SIESTA calculations at the WC level were carried out for 9 crystals that contain titanium, and the resulting net spin moments per atom are tabulated below. Mean atomic masses are obtained from the formulas alone and were not calculated.

```
crystal,structure,mean atomic mass (u),net moment per atom (μB)
La6TiVO12,P-62m,56.21,0.12
Hf2TiNbO8,I-42m,52.15,0.08
TiSn,P6_3mc,83.29,0.45
NaTi2O4,Pnma,26.10,0.12
TiFeRuBiO6,R3,50.98,0.48
TiCo,CsCl type,53.40,0.33
TiVCN,P3m1,31.21,0.19
TiRu2BiO6,R3,55.50,0.00
TiFe2BiO6,R3,46.45,0.90
```

The net spin moment per atom ranges from 0.00 μB for TiRu2BiO6 to 0.90 μB for TiFe2BiO6. The net spin moment per atom and the mean atomic mass do not appear to be related in any clear way here. Averaged over the 3 crystals that contain bismuth, the net spin moment per atom is 0.46 μB. For the other crystals the average is 0.21 μB. Such calculations give no indication of whether every one of these crystals can be made, and some of them exist only on paper.